# Comparing crystals that contain cadmium by band gap and effective electron mass

This page gives calculated band gap and effective electron mass for 7 crystals that contain cadmium. The calculations were done in GPAW at the LDA level. We relaxed the structures with r2SCAN first and then ran the calculations on them. The mean atomic mass column is taken from the formula rather than from the calculations.

<table>
<tr><th>crystal</th><th>structure</th><th>mean atomic mass (u)</th><th>band gap (eV)</th><th>electron mass (mₑ)</th></tr>
<tr><td>CdSiAs2</td><td>I-42d</td><td>73</td><td>0.41</td><td>0.04</td></tr>
<tr><td>Mg2Cd4Se3S3</td><td>P3m1</td><td>69</td><td>0.80</td><td>0.12</td></tr>
<tr><td>Ga2CdSe4</td><td>I-4</td><td>81</td><td>1.27</td><td>0.13</td></tr>
<tr><td>AlGaCdTe4</td><td>I-4</td><td>103</td><td>1.38</td><td>0.13</td></tr>
<tr><td>RbCdBr3</td><td>cubic perovskite</td><td>88</td><td>0.51</td><td>0.13</td></tr>
<tr><td>Zn2CdS3</td><td>Cmc2_1</td><td>57</td><td>1.52</td><td>0.14</td></tr>
<tr><td>Ba2CdO3</td><td>Pnma</td><td>73</td><td>1.80</td><td>0.34</td></tr>
</table>

- The band gap ranges from 0.41 eV for CdSiAs2 up to 1.80 eV for Ba2CdO3.
- On the whole, the effective electron mass and the band gap go up together: a larger effective electron mass tends to come with a larger band gap.
- RbCdBr3 and Mg2Cd4Se3S3 do not follow this. The effective electron mass of RbCdBr3 is larger (0.13 mₑ versus 0.12 mₑ), but its band gap of 0.51 eV is smaller than the 0.80 eV of Mg2Cd4Se3S3.